### Table of films that contain rhenium with their work function, density of states near the Fermi level and surface energy

For 13 films that contain rhenium, the table gives work function, density of states near the Fermi level and surface energy. Everything in it was computed with PBEsol in VASP.

| crystal | crystal structure | film | work function (eV) | DOS within 0.2 eV of the Fermi level (states/eV per atom) | surface energy (J/m²) |
|---|---|---|---|---|---|
| ReW2(001) | Fmmm | 6.6 Å | 4.944 | 1.004 | 3.6 |
| ReSb4(010) | P-1 | 19.4 Å | 4.516 | 0.453 | 0.6 |
| IrRe3(100) | I4/mmm | 7.7 Å | 4.986 | 1.019 | 3.9 |
| ReTe2(001) | Pa-3 | 9.8 Å | 4.578 | 0.576 | 0.7 |
| Y2AlRe2Sb(010) | Amm2 | 6.3 Å | 3.907 | 0.733 | 1.9 |
| HfReSi(10-10) | P-62m | 12.0 Å | 4.295 | 0.492 | 3.1 |
| ReB2(10-10) | P6_3/mmc | 10.0 Å | 4.862 | 0.282 | 3.5 |
| RuRe3(100) | Imm2 | 6.8 Å | 4.598 | 0.705 | 3.7 |
| LuAlNiRe(110) | F-43m | 8.9 Å | 3.243 | 1.039 | 1.4 |
| AlGaNi4Re2(100) | C2/m | 7.1 Å | 4.774 | 1.337 | 2.5 |
| NbReSi(10-10) | P-62m | 11.8 Å | 4.556 | 0.514 | 2.9 |
| VReB4(11-20) | P-6m2 | 7.1 Å | 4.578 | 0.432 | 3.6 |
| Hf2ZnRe(110) | Heusler | 4.6 Å | 4.089 | 1.011 | 2.1 |

At the top end for surface energy is IrRe3(100) with 3.9 J/m². At the bottom is ReSb4(010) with 0.6 J/m². As a rule, a higher surface energy goes along with a larger work function in this table, though it doesn't hold for every pair. It doesn't hold for HfReSi(10-10) and ReTe2(001). With 3.1 J/m² against 0.7 J/m², HfReSi(10-10) has the higher surface energy of the two, yet its work function (4.295 eV) is smaller than that of ReTe2(001) (4.578 eV).